## Computed minimum direct gap, density and mean nearest-neighbour distance of crystals that contain oxygen

The table lists minimum direct gap, density and mean nearest-neighbour distance for 11 crystals that contain oxygen, calculated at the r2SCAN level with VASP. Unlike the other columns, the mean atomic mass follows directly from the formula.

```
crystal    structure  minimum direct gap (eV)  density (g/cm³)  mean atomic mass (u)  mean nearest-neighbour distance (Å)
BaTiPbO4        I4mm                    2.476              7.2                  65.2                                2.157
SrLaScO4        I4mm                    3.789              5.4                  47.9                                2.153
HfSn3O8           P2                    3.112              7.7                  55.2                                2.035
Hf2GeSnO8       Cmmm                    2.650              8.1                  56.4                                1.974
GeO2            Pbca                    2.826              6.0                  34.9                                1.874
Li5NbO5         C2/m                    3.669              3.3                  18.9                                1.955
MgH4Cl2O2       C2/m                    6.167              2.0                  14.6                                1.364
ZrTiO4          Cmmm                    2.656              4.8                  33.8                                1.992
BaSrHf2O6      Fm-3m                    4.254              8.0                  67.8                                2.239
LaSc2AlO6         R3                    4.851              5.1                  35.2                                2.000
Ga2CuAuO4      P-6m2                    1.795              8.4                  58.0                                1.954
```

The density ranges from 2.0 g/cm³ for MgH4Cl2O2 to 8.4 g/cm³ for Ga2CuAuO4. The density tends to follow the mean atomic mass: a higher mean atomic mass usually comes with a higher density. BaTiPbO4 and Hf2GeSnO8 go against this tendency: BaTiPbO4 has the higher mean atomic mass (65.2 u against 56.4 u), yet its density is lower (7.2 g/cm³ against 8.1 g/cm³). BaTiPbO4 is less dense than Hf2GeSnO8 although its atoms are heavier. They take up more room, with a volume per atom of 15.0 Å³ against 11.6 Å³, and since density is mean atomic mass divided by volume per atom, this accounts for the difference. These results do not tell whether each crystal can be prepared, and some of the structures exist only on paper.